## Calculated Debye temperature and elastic constant C44 for crystals of space group P4/mmm

This entry gives Debye temperature and elastic constant C44 for 13 crystals of space group P4/mmm. The values come from EAM calculations in LAMMPS 22 Jul 2025.

| crystal | elastic Debye temperature (K) | C44 (GPa) |
|---|---|---|
| FeNiAu2 | 227.67 | 65 |
| CoCu6Ag | 259.46 | 47 |
| AlCuPt6 | 266.83 | 86 |
| Ni2PdPt | 289.84 | 85 |
| Fe3Pd2Pt | 306.76 | 87 |
| Al9CuAg2 | 351.89 | 37 |
| Ti2NiW | 358.31 | 97 |
| FeNi6Pt | 375.99 | 116 |
| Fe2Ni9Pt | 390.18 | 117 |
| Co5NiCu2 | 402.75 | 99 |
| AlFeNi6 | 412.84 | 94 |
| Fe6CoPt | 418.56 | 130 |
| WMo3 | 432.44 | 123 |

A higher elastic constant C44 mostly goes with a higher Debye temperature in this table. Compare AlCuPt6 with Al9CuAg2. AlCuPt6 has the higher elastic constant C44 (86 GPa against 37 GPa), but its Debye temperature is lower (266.83 K against 351.89 K). FeNi6Pt against AlFeNi6 is likewise an exception. Elastic constant C44: 116 GPa for FeNi6Pt, 94 GPa for AlFeNi6. Debye temperature: 375.99 K for FeNi6Pt, 412.84 K for AlFeNi6. So FeNi6Pt has the higher elastic constant C44 but the lower Debye temperature. The highest Debye temperature is that of WMo3, at 432.44 K. The lowest Debye temperature is that of FeNiAu2, at 227.67 K.